**Formation energy and maximum zone-centre phonon frequency without LO shift in a set of crystals of space group C222**

Here are 15 crystals of space group C222. The columns show formation energy and maximum zone-centre phonon frequency without LO shift. These are calculated values. The method is MACE-MPA-0, and the program is MACE 0.3.16.

```
crystal      formation energy (eV/atom)  max. phonon at Γ, no LO shift (cm⁻¹)
Al8CoCu3                          -0.24                                   332
Ta2NbGe6                          -0.28                                   248
HfNb2O6                           -2.69                                   659
Hf2GeO6                           -2.89                                   894
NbV2Si6                           -0.50                                   408
NbAl6Mo2                          -0.23                                   307
NiPdSn8                           -0.18                                   160
Zr4Ta4SiCN4                       -0.85                                   666
Al4Pt2W3                          -0.13                                   326
Ge2Te6C                            0.45                                   400
Ti2Al4W3                          -0.02                                   317
CuAgSn8                            0.03                                   132
AgPdSn8                           -0.11                                   138
CuPdSn8                           -0.11                                   140
GePb2O6                           -0.98                                   730
```

There is an inverse trend here. Where the maximum zone-centre phonon frequency without LO shift is higher, the formation energy is mostly lower. An exception is Ge2Te6C compared with NiPdSn8. Its maximum zone-centre phonon frequency without LO shift is higher: 400 cm⁻¹ versus 160 cm⁻¹. Its formation energy is higher: 0.45 eV/atom versus -0.18 eV/atom.

The top value of the formation energy belongs to Ge2Te6C: 0.45 eV/atom. The bottom value belongs to Hf2GeO6: -2.89 eV/atom. Split the table into two groups. The 3 crystals that contain oxygen have a mean formation energy of -2.19 eV/atom. The rest average -0.18 eV/atom.